**Crystals of space group P3m1 compared by Young's modulus, elastic constant C44 and mean nearest-neighbour distance**

For 12 crystals of space group P3m1, Young's modulus, elastic constant C44 and mean nearest-neighbour distance were calculated with PET-OMat-S in UPET 0.3.1 and are tabulated below. The mean atomic mass is not a calculated result but follows from the formula.

```
crystal,Young's modulus (GPa),C44 (GPa),mean nearest-neighbour distance (Å),mean atomic mass (u)
ScAl5N6,237,75,1.92,22
AlGaIn6N8,165,58,2.03,56
Cs3SbAsCl9,14,5,2.80,65
ZrSiGe2,50,45,2.49,66
MgHgS2,49,17,2.51,72
ZrGeSnC,88,26,2.30,74
Ni2AgRh,157,43,2.54,82
Ni5Pt3Si4,140,58,2.36,83
CoCuPdSn,35,29,2.47,87
ZnCd3Te2Se2,42,14,2.69,102
Cd3Hg3TeS5,42,14,2.60,102
MgZn2Hg3Te6,39,13,2.78,127
```

The elastic constant C44 ranges from 5 GPa for Cs3SbAsCl9 to 75 GPa for ScAl5N6. A larger mean nearest-neighbour distance tends to go with a lower elastic constant C44. The trend does not hold for ZrSiGe2 and ZrGeSnC: with a larger mean nearest-neighbour distance (2.49 Å against 2.30 Å), ZrSiGe2 has a higher elastic constant C44 (45 GPa against 26 GPa). A mean elastic constant C44 of 14 GPa holds for the 3 crystals that contain tellurium, compared with 40 GPa for the others.